## Calculated distance to the site's neighbours, substitution energy and density of states near the Fermi level of oxygen-doped crystals

Each row of the table is one of 8 oxygen-doped crystals, with its distance to the site's neighbours, substitution energy and density of states near the Fermi level as obtained from r2SCAN+rVV10 calculations in the unnamed code.

| crystal | crystal structure | defect | mean distance to neighbours (Å) | substitution energy (eV) | DOS within 0.4 eV of the Fermi level (states/eV per atom) |
|---|---|---|---|---|---|
| ZrHf2Ta3N6 | P3m1 | O-doped, cell of 48 atoms | 2.27 | -0.8 | 0.288 |
| Hf5N4 | R-3m | O-doped, cell of 36 atoms | 2.34 | -0.9 | 0.396 |
| Hf3ZnN | Cmcm | O-doped, cell of 30 atoms | 2.27 | -1.3 | 0.537 |
| HfTi2N3 | P2/m | O-doped, cell of 24 atoms | 2.23 | -1.4 | 0.397 |
| WC | WC type | O-doped, cell of 36 atoms | 2.23 | -1.9 | 0.097 |
| YC2 | I4/mmm | O-doped, cell of 24 atoms | 1.42 | -2.3 | 0.249 |
| W2N3 | P6_3/mmc | O-doped, cell of 40 atoms | 2.06 | -3.2 | 0.328 |
| TaMoC2 | P-6m2 | O-doped, cell of 48 atoms | 2.25 | -4.1 | 0.433 |

The substitution energy ranges from -4.1 eV for O-doped TaMoC2 to -0.8 eV for O-doped ZrHf2Ta3N6. In this table, a larger distance to the site's neighbours mostly goes along with a higher substitution energy. One exception is O-doped TaMoC2 compared with O-doped YC2: its distance to the site's neighbours is larger, 2.25 Å against 1.42 Å, but its substitution energy of -4.1 eV is lower than the -2.3 eV of O-doped YC2. The energies listed are those of neutral defects, with atoms added or removed by exchange with the pure elements.